For 19 crystals that contain cobalt, the following table gives the longitudinal speed of sound, elastic constant C11, Debye temperature and maximum zone-centre phonon frequency without LO shift. All values were calculated with PET-OMat-S, using UPET.

```
crystal       structure  longitudinal speed of sound (km/s)  C11 (GPa)  elastic Debye temperature (K)  max. phonon at Γ, no LO shift (cm⁻¹)
FeCoPt             I4mm                                4.22     266.50                         248.79                                 243.5
Co5AuSn6          P-3m1                                4.03     121.12                         256.52                                 207.8
TiCoAg2            P4mm                                4.24     157.74                         271.73                                 255.3
Fe4Co3Ni         I4/mmm                                5.22     280.84                         342.84                                 273.1
TiTaCoRu           P4mm                                5.22     300.33                         354.95                                 281.7
FeCo3Se8            R-3                                5.28     199.43                         400.78                                 266.8
Co2NiPt          P4/mmm                                5.00     269.63                         405.68                                 234.7
CoNiPd             P3m1                                5.42     314.24                         411.05                                 270.7
Co3Rh        Cu3Au type                                4.90     181.81                         428.91                                 219.7
AlCo2Cu            P3m1                                5.66     233.32                         432.83                                 321.8
MnFe7CoNi5         P4mm                                5.41     291.05                         456.89                                 282.6
FeCo4Ni3           P3m1                                5.49     300.98                         458.66                                 286.5
Ta2Co9Mo           R-3m                                5.73     397.52                         463.23                                 286.5
ZnCo6P4           P-6m2                                6.54     332.47                         501.72                                 458.4
TiCo4Mo           F-43m                                6.24     313.93                         506.68                                 377.4
Co3RuSi3Ge           R3                                6.51     316.49                         513.16                                 402.0
Co2Mo       cubic Laves                                6.09     363.79                         513.49                                 394.0
Al4Co2CuRu       I4/mmm                                6.60     283.21                         526.89                                 374.2
Al2CoRu          P4/mmm                                6.72     275.86                         541.61                                 364.8
```

By and large, longitudinal speed of sound and Debye temperature rise together in this table, with a higher longitudinal speed of sound usually meaning a higher Debye temperature. Not every pair fits, however. For FeCo3Se8 and Co3Rh the longitudinal speed of sound is 5.28 km/s and 4.90 km/s, and the Debye temperature is 400.78 K and 428.91 K, so the higher longitudinal speed of sound here goes with the lower Debye temperature. If we separate the 3 crystals that contain aluminium from the rest, we find a mean longitudinal speed of sound of 6.33 km/s for them and of 5.35 km/s for the others.